The density of states near the Fermi level and Fermi velocity of 6 crystals that contain cobalt were computed in SIESTA 5.4.2 at the vdW-DF2 level and are listed here. The geometries used here were relaxed with r2SCAN in an earlier step.

```
crystal    structure  DOS within 0.2 eV of the Fermi level (states/eV per atom)  mean Fermi velocity (×10⁵ m/s)
TaCo3     Cu3Au type                                                       0.92                           2.652
ZnFeCo2      Heusler                                                       0.74                           2.652
FeCo2Pb      Heusler                                                       1.17                           1.945
GaFeCo2      Heusler                                                       0.25                           6.604
InFeCo2      Heusler                                                       0.36                           5.413
CoCuAgSn        Pmmm                                                       0.66                           3.695
```

Crystals with a higher Fermi velocity mostly have a lower density of states near the Fermi level. The highest density of states near the Fermi level in the table belongs to FeCo2Pb, at 1.17 states/eV per atom, and the lowest to GaFeCo2, at 0.25 states/eV per atom.